Calculations with PBE in CP2K gave the mean nearest-neighbour distance, minimum direct gap and density listed here for 17 crystals that contain aluminium.

| crystal | structure | mean nearest-neighbour distance (Å) | minimum direct gap (eV) | density (g/cm³) |
|---|---|---|---|---|
| ScAlO3 | Pnma | 1.9412 | 4.73 | 4.2 |
| Sc3AlO6 | Cm | 1.9781 | 3.79 | 3.7 |
| AlGaO3 | R3c | 1.9044 | 3.66 | 5.1 |
| La2LuAlO6 | Cm | 2.0880 | 3.24 | 6.4 |
| ScAlGaBiO6 | R3 | 2.0027 | 2.98 | 6.5 |
| Li2Al2TeSe3 | C2 | 2.4862 | 2.60 | 3.5 |
| ScAlP2 | P3m1 | 2.4317 | 1.82 | 2.4 |
| Li2AlInTe4 | I-4 | 2.7019 | 1.72 | 4.3 |
| Al3Ga2As3P2 | Cm | 2.4233 | 1.48 | 3.7 |
| Y2Sc2AlN5 | R3m | 2.2762 | 1.11 | 5.0 |
| Ti2AlCuO6 | R3 | 1.9112 | 1.04 | 4.7 |
| Al2InAs3 | I-4m2 | 2.5201 | 0.80 | 4.3 |
| La2TaAlO7 | Cmmm | 2.1193 | 0.77 | 6.1 |
| MgZnAl4Te8 | F-43m | 2.7736 | 0.73 | 5.0 |
| Al3GaSb4 | Amm2 | 2.6983 | 0.42 | 4.4 |
| AlIn2As2P | Cm | 2.4914 | 0.39 | 4.6 |
| Al2Ga2InAs5 | R3m | 2.5086 | 0.15 | 4.5 |

For density, the extremes were ScAlGaBiO6 at 6.5 g/cm³ and ScAlP2 at 2.4 g/cm³. No clear relation between mean nearest-neighbour distance and density showed up in this table.

PBE tends to overestimate volumes slightly, so the densities it gives are usually a little low.